### A look at longitudinal speed of sound, bulk modulus, density and Poisson's ratio in crystals that contain antimony

Using VASP 6.6.1 and PBEsol, we calculated the longitudinal speed of sound, bulk modulus, density and Poisson's ratio for 6 crystals that contain antimony, and the table shows the results.

<table>
<tr><th>crystal</th><th>structure</th><th>longitudinal speed of sound (km/s)</th><th>bulk modulus (GPa)</th><th>density (g/cm³)</th><th>Poisson's ratio</th></tr>
<tr><td>MgNiSb</td><td>half-Heusler</td><td>5.04</td><td>93.13</td><td>6.25</td><td>0.27</td></tr>
<tr><td>Sc4SbAs3</td><td>Pm-3m</td><td>5.41</td><td>85.24</td><td>5.18</td><td>0.26</td></tr>
<tr><td>Al4SbAs3</td><td>Amm2</td><td>5.44</td><td>66.14</td><td>3.86</td><td>0.27</td></tr>
<tr><td>Al5Sb2As2P</td><td>Cm</td><td>5.49</td><td>65.76</td><td>3.75</td><td>0.27</td></tr>
<tr><td>AlIn2SbP2</td><td>I-4m2</td><td>4.65</td><td>62.39</td><td>4.65</td><td>0.30</td></tr>
<tr><td>AlIn2Sb3</td><td>I-4m2</td><td>3.83</td><td>46.27</td><td>5.25</td><td>0.29</td></tr>
</table>

MgNiSb has the highest density in the table, at 6.25 g/cm³, and Al5Sb2As2P the lowest, at 3.75 g/cm³. Here longitudinal speed of sound and density pull in opposite directions. Where the longitudinal speed of sound is higher, the density is usually lower. Compare MgNiSb with AlIn2SbP2. MgNiSb has a higher longitudinal speed of sound, 5.04 km/s against 4.65 km/s, and still its density, at 6.25 g/cm³, is higher than that of AlIn2SbP2, at 4.65 g/cm³. The longitudinal speed of sound barely differs between Sc4SbAs3 (5.41 km/s) and Al4SbAs3 (5.44 km/s), but the density clearly does, at 5.18 g/cm³ and 3.86 g/cm³. Among the 3 crystals that contain arsenic, the mean density is 4.26 g/cm³. The remaining crystals average 5.38 g/cm³.